Summary of mean nearest-neighbour distances for crystals of three elements

The mean nearest-neighbour distances of 15 crystals of three elements were calculated with UPET 0.3.1 at the PET-MAD-S 1.6 level and are collected in the table. The mean atomic mass is not a calculated result but follows from the formula.

| crystal | structure | mean atomic mass (u) | mean nearest-neighbour distance (Å) |
|---|---|---|---|
| Mg3Al2O6 | R3m | 20.3 | 1.9164 |
| ZrNiGe | Pnma | 74.2 | 2.5220 |
| GeSn3C4 | R3m | 59.6 | 2.0367 |
| Pb2PF | R-3m | 116.1 | 2.8259 |
| Sn4SeS3 | Pmmm | 81.2 | 2.9209 |
| Al3B5As8 | Cm | 45.9 | 2.0684 |
| GeSnSe2 | R-3m | 87.3 | 2.8865 |
| Cu2AgSn3 | R-3c | 98.5 | 2.6188 |
| ZrHfS4 | P4/nbm | 66.3 | 2.4923 |
| CuAuSn2 | Pmma | 124.5 | 2.6935 |
| GeSnO4 | P2/c | 42.6 | 1.9050 |
| Pb8Se5S3 | C2/m | 134.3 | 3.0282 |
| ZrWB4 | P-6m2 | 53.1 | 1.9766 |
| YAuS2 | P3m1 | 87.5 | 2.5394 |
| TaAl10Co | R-3 | 42.5 | 2.6732 |

Crystals with a higher mean atomic mass tend to have a larger mean nearest-neighbour distance as well. Not every pair fits. GeSn3C4 has a mean atomic mass of 59.6 u and TaAl10Co one of 42.5 u, yet the mean nearest-neighbour distance of GeSn3C4 (2.0367 Å) is smaller than that of TaAl10Co (2.6732 Å). The largest mean nearest-neighbour distance belongs to Pb8Se5S3 (3.0282 Å), the smallest mean nearest-neighbour distance to GeSnO4 (1.9050 Å). The mean atomic mass hardly separates GeSnO4 (42.6 u) from TaAl10Co (42.5 u), yet their mean nearest-neighbour distances are 1.9050 Å and 2.6732 Å.